## Computed Debye temperature and formation energy of crystals that contain tin

Below are Debye temperature and formation energy of 13 crystals that contain tin. They come from MACE-MPA-0 calculations run in MACE 0.3.16.

| crystal | structure | elastic Debye temperature (K) | formation energy (eV/atom) |
|---|---|---|---|
| GeSnPb3C3 | Pmm2 | 245 | 1.0233 |
| Si2Ge3Sn | Imm2 | 299 | 0.0610 |
| Sn4Te2SeS | P2/m | 199 | -0.3561 |
| LaSn2Pb | P4/mmm | 177 | -0.5319 |
| Zr2CoAuSn2 | R3m | 301 | -0.5515 |
| TiSn3S8 | R-3m | 301 | -0.5856 |
| Li2ZnSnS4 | Pmn2_1 | 296 | -0.9047 |
| HfSnS4 | Imma | 252 | -0.9532 |
| Si4GeSn2PbO16 | Cm | 655 | -2.0434 |
| Hf4Hg3SnO12 | Im-3 | 341 | -2.4264 |
| HfSi2SnO8 | P1 | 303 | -2.6747 |
| Mg4TiSnO8 | F-43m | 611 | -2.6896 |
| Hf4Zn3SnO12 | Im-3 | 449 | -2.7263 |

As a tendency, a higher Debye temperature goes with a lower formation energy. The tendency does not hold for Zr2CoAuSn2 and HfSnS4. Zr2CoAuSn2 has a higher Debye temperature (301 K vs. 252 K). Its formation energy is nonetheless higher (-0.5515 eV/atom vs. -0.9532 eV/atom).